For each of 8 crystals of space group I4/m, lattice parameter a, formation energy and density are given. These were obtained with SevenNet-0+D3(BJ), run in SevenNet 0.13.0. These calculations do not establish that every crystal listed can be made. Some of them exist only on paper.

| crystal | a (Å) | formation energy (eV/atom) | density (g/cm³) |
|---|---|---|---|
| Ba2NbBiO6 | 6.056 | −2.55 | 7.0 |
| Sr2HfSnO6 | 5.726 | −2.97 | 7.0 |
| Ba2AgSbO6 | 5.687 | −1.81 | 6.7 |
| Sr2TiPbO6 | 5.678 | −2.53 | 6.6 |
| Sr2HfTiO6 | 5.632 | −3.39 | 6.4 |
| Sr2NbBiO6 | 5.882 | −2.52 | 6.4 |
| Sr2TiSnO6 | 5.611 | −2.83 | 5.7 |
| Sr2ZrTiO6 | 5.657 | −3.31 | 5.2 |

A tendency is seen: as the density rises, the lattice parameter a mostly rises with it. Against this trend, the lattice parameter a of Ba2AgSbO6 (5.687 Å) is smaller than that of Sr2NbBiO6 (5.882 Å), even though the density of Ba2AgSbO6 (6.7 g/cm³) is higher than that of Sr2NbBiO6 (6.4 g/cm³). The mean lattice parameter a is 5.644 Å for the 4 crystals that contain titanium and 5.838 Å for all others.